# Crystals of space group P6_3/mmc: Young's modulus, Poisson's ratio and bulk modulus

Calculations with PET-OMat-S+D3(BJ) in UPET supply the Young's modulus, Poisson's ratio and bulk modulus of 11 crystals of space group P6_3/mmc, which the following table sets side by side.

| crystal | Young's modulus (GPa) | Poisson's ratio | bulk modulus (GPa) |
|---|---|---|---|
| ScN | 194.9 | 0.30 | 165 |
| WMo3S8 | 91.7 | 0.25 | 61 |
| WS2 | 97.2 | 0.23 | 61 |
| WSe2 | 90.8 | 0.23 | 57 |
| MoSe2 | 83.4 | 0.24 | 54 |
| NaBeBi | 68.1 | 0.18 | 35 |
| InS | 44.8 | 0.26 | 31 |
| InSe | 36.5 | 0.28 | 28 |
| InTe | 32.6 | 0.28 | 25 |
| CsHgSb | 31.9 | 0.25 | 21 |
| CsF | 9.5 | 0.41 | 18 |

ScN has the highest bulk modulus in the table, 165 GPa, while CsF has the lowest, 18 GPa. Where the Young's modulus is higher, the bulk modulus tends to be higher too. Swapping one element for its heavier neighbour in the same group lowers the bulk modulus each time: InS 31 GPa, InSe 28 GPa, InTe 25 GPa.